**Crystals of space group Pm that contain sulfur: calculated band gap, mean nearest-neighbour distance and density**

Below are the band gap, mean nearest-neighbour distance and density for 8 crystals of space group Pm that contain sulfur. All values come from PBE calculations that I ran in GPAW.

| crystal | band gap (eV) | mean nearest-neighbour distance (Å) | density (g/cm³) |
|---|---|---|---|
| In4Te2SeS | 0.72 | 2.728 | 5.595 |
| Cd3HgS4 | 0.65 | 2.565 | 5.280 |
| TaVS5 | 0.00 | 2.330 | 4.166 |
| GeSnSeS | 0.25 | 2.677 | 5.156 |
| Al4TeSeS2 | 1.54 | 2.386 | 2.901 |
| Cu4AgAs3S4 | 0.00 | 2.286 | 4.892 |
| Li2Al2Se3S | 1.03 | 2.323 | 3.036 |
| Ge4SeS3 | 0.30 | 2.555 | 4.489 |

No crystal in the table exceeds In4Te2SeS in mean nearest-neighbour distance (2.728 Å), and none falls below Cu4AgAs3S4 (2.286 Å). The data show a positive link between density and mean nearest-neighbour distance, although some crystals may not follow it. An example against the trend: Cu4AgAs3S4 has a higher density than Al4TeSeS2, 4.892 g/cm³ compared with 2.901 g/cm³, and still a smaller mean nearest-neighbour distance, 2.286 Å compared with 2.386 Å. I expect the PBE band gaps to be smaller than measured values, as is usual for this method.